Using VASP and LAK, we obtained the band gaps of 14 crystals of space group C2/m that contain oxygen, listed in the table that follows. All structures were taken from an earlier relaxation with PBEsol. We include the mean atomic mass for reference. It is obtained from the formula, not computed.

\begin{tabular}{lrr}
\hline
crystal & mean atomic mass (u) & band gap (eV) \\
\hline
Al4GeO8 & 24 & 4.945 \\
V2CuO6 & 29 & 1.195 \\
BaGeP2O8 & 33 & 5.356 \\
Ga4GeO8 & 37 & 3.226 \\
Ga2O3 & 37 & 3.255 \\
AlFeSb2O6 & 42 & 0.000 \\
BaWP2O8 & 43 & 0.000 \\
TaAlO4 & 45 & 4.832 \\
In4GeO8 & 51 & 1.887 \\
In2O3 & 56 & 1.869 \\
Ta3NbO8 & 64 & 0.000 \\
Hf2Ta3O10 & 71 & 0.000 \\
HfTa3O8 & 71 & 0.000 \\
HfW3O8 & 72 & 0.000 \\
\hline
\end{tabular}

Going down the group in the series Al4GeO8 4.945 eV, Ga4GeO8 3.226 eV, In4GeO8 1.887 eV, the band gap falls at every step. Broadly, where the band gap is larger, the mean atomic mass is lower. The trend does not hold for TaAlO4 and V2CuO6. Although the band gap of TaAlO4 is larger (4.832 eV versus 1.195 eV), its mean atomic mass (45 u) is higher than that of V2CuO6 (29 u).